For 9 crystals that contain barium, the table gives the volume per atom and density as calculated with PBE in VASP 6.6.1. The mean atomic mass requires no calculation of the crystal. It follows from the formula alone.

\begin{tabular}{lrrr}
\hline
crystal & volume per atom (Å³) & mean atomic mass (u) & density (g/cm³) \\
\hline
BaOs2 (P6/mmm) & 21.21 & 172.6 & 13.51 \\
Ba4Er (P31m) & 76.71 & 143.3 & 3.10 \\
BaHgI4 (P-6) & 74.35 & 140.9 & 3.15 \\
BaTa3O2 (R-3m) & 23.08 & 118.7 & 8.54 \\
BaZn (I4/mmm) & 42.50 & 101.4 & 3.96 \\
BaCd3Se4 (Fmmm) & 44.28 & 98.8 & 3.71 \\
Ba3O2 (P-3m1) & 29.10 & 88.8 & 5.07 \\
Ba2TiO4 (P4/mmm) & 19.91 & 55.2 & 4.61 \\
BaTiO3 (Pm) & 13.66 & 46.6 & 5.67 \\
\hline
\end{tabular}

The density and the volume per atom mostly move in opposite directions: crystals with a higher density usually show a smaller volume per atom. BaOs2 and BaTiO3 depart from this pattern. The density is higher for BaOs2 (13.51 g/cm³) than for BaTiO3 (5.67 g/cm³), yet the volume per atom of BaOs2, at 21.21 Å³, is larger than the 13.66 Å³ found for BaTiO3. The mean atomic mass of BaOs2 is 172.6 u, while that of BaTiO3 is 46.6 u. This difference outweighs the larger volume per atom of BaOs2 and makes it the denser crystal. BaTa3O2 and Ba2TiO4 form a second exception: BaTa3O2 has the higher density (8.54 g/cm³ against 4.61 g/cm³), yet its volume per atom is larger (23.08 Å³ against 19.91 Å³). Since density is mean atomic mass over volume per atom, BaTa3O2 can exceed Ba2TiO4 in density despite its larger volume per atom. Its atoms are heavier on average, at 118.7 u compared with 55.2 u. Taking the 4 crystals that contain oxygen as a group, their mean volume per atom is 21.44 Å³, against 51.81 Å³ for all others. Of the crystals in the table, Ba4Er has the largest volume per atom, 76.71 Å³, and BaTiO3 the smallest volume per atom, 13.66 Å³.